**Results for crystals that contain germanium: minimum direct gap and effective hole mass**

The table below lists the minimum direct gap and effective hole mass of 15 crystals that contain germanium, which I calculated with mBJ in VASP. These values rest on structures that had already been relaxed, using r2SCAN rather than the present method.

\begin{tabular}{lrr}
\hline
crystal & minimum direct gap (eV) & hole mass (mₑ) \\
\hline
Mg2SiGeO6 (R3) & 6.9 & 2.7 \\
SiGeO4 (Cmmm) & 4.9 & 1.5 \\
HfSi2GeO8 (P-1) & 4.6 & 1.8 \\
Zn4Si3GeN8 (P-4) & 4.0 & 1.6 \\
ZrTiGe2O6 (P4mm) & 3.2 & 0.8 \\
LuGe3H3O6 (R3m) & 3.2 & 3.7 \\
YGe3H3O6 (R3m) & 3.1 & 3.1 \\
ZrGe2O6 (Immm) & 2.7 & 1.6 \\
ZrPtGe (half-Heusler) & 2.0 & 0.4 \\
Ag2GePbSe4 (Ama2) & 1.6 & 0.8 \\
NaGeI3 (R3m) & 1.4 & 0.2 \\
KGeI3 (R3m) & 1.3 & 0.2 \\
Ti4NiPt3Ge4 (R3m) & 1.2 & 0.8 \\
TlGeI3 (R3m) & 1.2 & 0.2 \\
CdGeAs2 (I-42d) & 0.6 & 0.1 \\
\hline
\end{tabular}

Broadly, I see effective hole mass and minimum direct gap rising and falling together here, in the sense that a larger effective hole mass tends to come with a larger minimum direct gap. Not every pair fits. For YGe3H3O6 and SiGeO4 the effective hole mass is 3.1 mₑ and 1.5 mₑ, the minimum direct gap 3.1 eV and 4.9 eV, so YGe3H3O6 has the smaller minimum direct gap in spite of its larger effective hole mass.